This table contains calculated density, volume per atom and formation energy for 9 crystals that contain cadmium. Method: PBEsol. Program: VASP. The mean atomic mass follows directly from the formula of each crystal and is not a result of the calculations.

| crystal | density (g/cm³) | volume per atom (Å³) | mean atomic mass (u) | formation energy (eV/atom) |
|---|---|---|---|---|
| Mg2CdO3 (P-3m1) | 5.47 | 10.57 | 34.84 | -2.20 |
| Al4CdCo (Pmma) | 4.79 | 16.15 | 46.55 | -0.19 |
| Li3Cd (Fm-3m) | 3.13 | 17.69 | 33.31 | -0.17 |
| CaCd2 (P6/mmm) | 5.91 | 24.82 | 88.30 | -0.34 |
| Cd5Hg2TeS6 (R3m) | 5.80 | 26.22 | 91.66 | -0.44 |
| Cd2Sn2Pb2TeSe5 (Cm) | 7.30 | 26.52 | 116.59 | -0.44 |
| KCdCl3 (cubic perovskite) | 3.12 | 27.44 | 51.57 | -1.44 |
| Mg5CdSb4 (P-42m) | 4.12 | 29.03 | 72.10 | -0.17 |
| CdPbTe2 (Fd-3m) | 7.93 | 30.08 | 143.70 | -0.31 |

The density is highest for CdPbTe2 (7.93 g/cm³) and lowest for KCdCl3 (3.12 g/cm³). A higher mean atomic mass mostly goes with a higher density in this set. Against the trend, KCdCl3, although its mean atomic mass (51.57 u) is higher than that of Mg2CdO3 (34.84 u), has a density of 3.12 g/cm³, which is lower than the 5.47 g/cm³ of Mg2CdO3. Density is mean atomic mass over volume per atom. KCdCl3 has the heavier atoms, but they take up more room (27.44 Å³ against 10.57 Å³ for Mg2CdO3), so KCdCl3 is less dense.